### Computed minimum direct gaps of crystals that contain oxygen

Calculations with SIESTA at the optB88-vdW level supply the minimum direct gaps of the 10 crystals that contain oxygen assembled in the table. The crystal structures used here had previously been relaxed with PBE. Only the mean atomic mass is independent of the calculations, being determined by the formula alone.

```
crystal                    mean atomic mass (u)  minimum direct gap (eV)
InGaZnO4 (R3m)                            44.85                    1.163
Mg2Zn3CdO6 (P3m1)                         37.76                    1.314
SnPbO3 (cubic perovskite)                 74.78                    1.578
Ba3HfTi2O9 (P4/mmm)                       55.35                    1.928
MgNb2O6 (Cmmm)                            34.01                    2.154
ScZnGaO4 (R3m)                            34.87                    2.363
NaYZr2O6 (Fm-3m)                          39.03                    2.396
Ga2O3 (R-3c)                              37.49                    2.469
ScAlO3 (R32)                              23.99                    4.462
SiO2 (P3_121)                             20.03                    5.937
```

The data suggest that the mean atomic mass is generally lower in crystals whose minimum direct gap is larger. A counterexample is provided by SnPbO3, whose minimum direct gap is larger than that of InGaZnO4 (1.578 eV against 1.163 eV) while its mean atomic mass is higher (74.78 u against 44.85 u).